Sheets that contain sulfur: electron affinity and ionisation energy

The following table contains the electron affinity and ionisation energy of 8 sheets that contain sulfur. None of the values are measured. They were obtained from calculations with PBE in Quantum ESPRESSO. Before these calculations, the structures had been relaxed with PBEsol.

| crystal | electron affinity (eV) | ionisation energy (eV) |
|---|---|---|
| PtS2 | 4.5 | 6.339 |
| Pb2SO | 2.9 | 4.178 |
| HfSnS4 | 6.2 | 6.543 |
| ZrHf2S6 | 5.2 | 6.354 |
| PdPtTe2S2 | 3.8 | 4.928 |
| TiSnS4 | 6.3 | 6.315 |
| ZrSnS4 | 6.2 | 6.517 |
| GeS | 3.2 | 4.515 |

Of all the entries, Pb2SO shows the smallest electron affinity and TiSnS4 the largest, with values of 2.9 eV and 6.3 eV respectively. Crystals with a higher ionisation energy tend to have a larger electron affinity as well, although the relation is not strict. A case that does not fit is that of ZrHf2S6 and TiSnS4. The ionisation energy is 6.354 eV for ZrHf2S6 and 6.315 eV for TiSnS4, and the electron affinity is 5.2 eV and 6.3 eV, so the crystal with the higher ionisation energy here has the smaller electron affinity. The 3 crystals that contain tin have a mean electron affinity of 6.2 eV, compared with 3.9 eV for the others.